**Sheets that contain sulfur and their calculated layer spacing, effective electron mass and band gap**

Calculations with rev-vdW-DF2 in VASP provide the layer spacing, effective electron mass and band gap of the 17 sheets that contain sulfur compiled below.

| crystal | form | layer spacing (Å) | electron mass (mₑ) | band gap (eV) |
|---|---|---|---|---|
| Zr2Se3S | 2 layers | 6.089 | 0.40 | 0.396 |
| CrPS4 | 2 layers | 6.114 | 0.88 | 0.584 |
| Ge5Sn3Se5S3 | 2 layers | 11.128 | 0.25 | 0.684 |
| GeSnS2 | 3 layers | 5.453 | 0.64 | 0.697 |
| Ga4TeSeS2 | 2 layers | 8.024 | 0.18 | 0.848 |
| In6Se5S | 2 layers | 8.347 | 0.16 | 0.948 |
| Sn2SbS2I3 | 2 layers | 7.332 | 0.32 | 0.955 |
| GaIn3Se3S | 2 layers | 8.287 | 0.17 | 0.960 |
| In6TeSe2S3 | 2 layers | 8.414 | 0.17 | 0.975 |
| MoS2 | 5 layers | 6.217 | 0.66 | 0.982 |
| GaInS2 | 3 layers | 7.972 | 0.21 | 1.006 |
| HfS2 | 3 layers | 5.842 | 0.44 | 1.097 |
| WS2 | 4 layers | 6.220 | 0.57 | 1.124 |
| InS | 2 layers | 8.155 | 0.21 | 1.286 |
| W4Se7S | 2 layers | 6.528 | 0.64 | 1.304 |
| SnS2 | 2 layers | 5.876 | 0.39 | 1.418 |
| Ga4Se3S | 2 layers | 7.951 | 0.16 | 1.475 |

In most cases, the effective electron mass is smaller where the layer spacing is larger. The tendency does not hold for Ge5Sn3Se5S3 relative to Ga4Se3S: with 11.128 Å against 7.951 Å, Ge5Sn3Se5S3 has the larger layer spacing, but its effective electron mass of 0.25 mₑ is larger than that of Ga4Se3S, 0.16 mₑ. With almost equal layer spacing, 6.114 Å for CrPS4 and 6.220 Å for WS2, the two crystals still differ markedly in effective electron mass, at 0.88 mₑ and 0.57 mₑ.